Calculated values of mean nearest-neighbour distance and band gap follow for 7 crystals of space group R-3m that contain bromine. Method: r2SCAN+D3(BJ). Program: VASP 6.6.1.

| crystal | mean nearest-neighbour distance (Å) | band gap (eV) |
|---|---|---|
| La2GeBr2 | 3.074 | 0.6 |
| HgBr2 | 2.831 | 2.0 |
| K2SeBr3Cl3 | 2.681 | 2.2 |
| Rb2SeBr3Cl3 | 2.711 | 2.3 |
| CdBr2 | 2.787 | 3.4 |
| ZnBr2 | 2.610 | 3.7 |
| K2BrCl | 3.170 | 5.3 |

The band gap and the mean nearest-neighbour distance show no obvious connection here. ZnBr2 3.7 eV, CdBr2 3.4 eV, HgBr2 2.0 eV: with one element going down the group, the band gap decreases each time. Of the crystals listed, K2BrCl has the largest band gap (5.3 eV). The smallest belongs to La2GeBr2 (0.6 eV).